# Calculated density of states near the Fermi level and work function for films that contain silicon

Each of the 9 films that contain silicon in this table has its density of states near the Fermi level and work function given, calculated with r2SCAN in the unnamed plane-wave code.

| crystal | crystal structure | film | DOS within 0.2 eV of the Fermi level (states/eV per atom) | work function (eV) |
|---|---|---|---|---|
| NiSi2(111) | fluorite | 18.7 Å | 0.3 | 4.629 |
| Co2NiPtSi4(010) | – | 12 Å, Ni at the surface | 0.3 | 4.524 |
| NiSi(001) | P2_13 | 13.4 Å | 0.3 | 4.744 |
| SiSn2C(11-20) | R3m | 7.7 Å | 0.3 | 4.458 |
| CoNi2RuSi2Ge2(001) | – | 9 Å, Ru at the surface | 0.4 | 4.523 |
| LaCoSi(100) | P4/nmm | 10.0 Å | 0.5 | 2.845 |
| ZrSi2(110) | Fddd | 6.6 Å | 0.5 | 3.894 |
| Zr3Hf4TiSi8(001) | – | 12 Å, Ti at the surface | 0.6 | 3.385 |
| Ti2NbSi3(100) | – | 11 Å, Nb at the surface | 0.6 | 3.740 |

- The work function ranges from 2.845 eV for LaCoSi(100) up to 4.744 eV for NiSi(001).
- Crystals with a higher density of states near the Fermi level mostly have a smaller work function.
- Ti2NbSi3(100) and LaCoSi(100) go against this. Ti2NbSi3(100) has the higher density of states near the Fermi level, 0.6 states/eV per atom to 0.5 states/eV per atom, while its work function of 3.740 eV is larger than the 2.845 eV of LaCoSi(100).
- Split the table: 4 crystals contain nickel. Their mean work function is 4.605 eV, against 3.664 eV for the rest.